Calculations with PBE in VASP gave the maximum atomic spin moment and mean nearest-neighbour distance of 6 sheets that contain rhenium shown in the table.

```
crystal,max. spin moment of an atom (μB),mean nearest-neighbour distance (Å)
CrReO6,0.21,1.767
Re2WS6,0.47,2.385
ReW2SeS5,0.53,2.420
Re3Se5S,0.41,2.480
Ti2ReSn2Se10,0.38,2.581
ReWMo2Te8,0.34,2.714
```

The values of mean nearest-neighbour distance give no clear indication of maximum atomic spin moment here. Among the crystals listed, mean nearest-neighbour distance is largest for ReWMo2Te8 and smallest for CrReO6, with 2.714 Å and 1.767 Å respectively.